## Transverse speed of sound, volume per atom and shear modulus of crystals of space group Pm from calculation

For this numerical experiment the transverse speed of sound, volume per atom and shear modulus of 13 crystals of space group Pm were calculated with MACE-MPA-0, using MACE 0.3.16, and the results are collected in the following table.

```
crystal      transverse speed of sound (km/s)  volume per atom (Å³)  shear modulus (GPa)
TiFe3B4                                   4.7                  8.44                  139
ZnSiH2O4                                  4.3                  7.80                   79
ZrHfTi2Si4                                3.9                 16.16                   95
Ti4Ni3PtSi4                               3.6                 13.73                   89
Co3NiSi2                                  3.6                 10.66                   98
Ga10SbAsP8                                3.0                 21.93                   38
Pd3PtSi4                                  2.7                 14.84                   62
AlIn2As3                                  2.2                 27.38                   24
In6As5P                                   2.0                 29.15                   22
Mg3Zn4CdTe8                               1.8                 32.55                   16
AlSb3As2P2                                1.7                 24.53                   15
Sb3As5Te6                                 1.6                 28.78                   17
ScZrAg3Hg3                                1.5                 20.43                   24
```

The calculated transverse speed of sound reaches its largest value for TiFe3B4, namely 4.7 km/s, and its smallest for ScZrAg3Hg3, namely 1.5 km/s. On the whole, the shear modulus is higher where the transverse speed of sound is higher, even if not every pair of crystals follows this pattern. One pair that departs from this trend is Mg3Zn4CdTe8 and ScZrAg3Hg3. Although the transverse speed of sound of Mg3Zn4CdTe8 is higher (1.8 km/s compared with 1.5 km/s), its shear modulus of 16 GPa is lower than the 24 GPa found for ScZrAg3Hg3. A second departure from this tendency appears for ZnSiH2O4 and Co3NiSi2: although ZnSiH2O4 has the higher transverse speed of sound (4.3 km/s against 3.6 km/s), its shear modulus of 79 GPa is lower than the 98 GPa found for Co3NiSi2.